Listed are 6 crystals of space group Fm-3m with their bulk modulus and band gap, all computed at the r2SCAN level in the unnamed code.

```
crystal,bulk modulus (GPa),band gap (eV)
AlN,276,5.52
Ti,112,0.00
CdS,82,0.75
K3GaF6,44,6.97
K2PtCl6,17,2.05
Rb2TiCl6,15,2.45
```

K3GaF6 has the largest band gap in the table (6.97 eV), Ti the smallest band gap (0.00 eV). The bulk modulus and the band gap show no clear relation in this table.